Crystals of space group P2/m: shear modulus, formation energy and Debye temperature

Below are the shear modulus, formation energy and Debye temperature of 10 crystals of space group P2/m. All values come from PET-OMat-S calculations run in UPET 0.3.1.

```json
[
  {"crystal": "CaY2Se4", "shear modulus (GPa)": 26.1, "formation energy (eV/atom)": -1.932, "elastic Debye temperature (K)": 262.2},
  {"crystal": "HfTi5N6", "shear modulus (GPa)": 150.6, "formation energy (eV/atom)": -1.777, "elastic Debye temperature (K)": 715.3},
  {"crystal": "BaSrMg4Sb4", "shear modulus (GPa)": 23.8, "formation energy (eV/atom)": -0.750, "elastic Debye temperature (K)": 247.6},
  {"crystal": "TiTaNb2C4", "shear modulus (GPa)": 171.0, "formation energy (eV/atom)": -0.673, "elastic Debye temperature (K)": 658.7},
  {"crystal": "NiPdRu2Si8", "shear modulus (GPa)": 35.3, "formation energy (eV/atom)": -0.314, "elastic Debye temperature (K)": 347.0},
  {"crystal": "Al3Ga3Fe2", "shear modulus (GPa)": 71.6, "formation energy (eV/atom)": -0.277, "elastic Debye temperature (K)": 484.5},
  {"crystal": "Al8Cd2NiPt", "shear modulus (GPa)": 28.4, "formation energy (eV/atom)": -0.238, "elastic Debye temperature (K)": 295.9},
  {"crystal": "NbRuN2", "shear modulus (GPa)": 90.5, "formation energy (eV/atom)": -0.183, "elastic Debye temperature (K)": 489.5},
  {"crystal": "CoCu2Ag", "shear modulus (GPa)": 47.2, "formation energy (eV/atom)": 0.273, "elastic Debye temperature (K)": 319.6},
  {"crystal": "Zn2PbN2", "shear modulus (GPa)": 41.8, "formation energy (eV/atom)": 0.498, "elastic Debye temperature (K)": 304.6}
]
```

A higher shear modulus is, as a rule, accompanied by a higher Debye temperature. TiTaNb2C4 and HfTi5N6 go against this tendency. The shear modulus of TiTaNb2C4 is higher (171.0 GPa against 150.6 GPa), yet its Debye temperature is lower: 658.7 K against 715.3 K.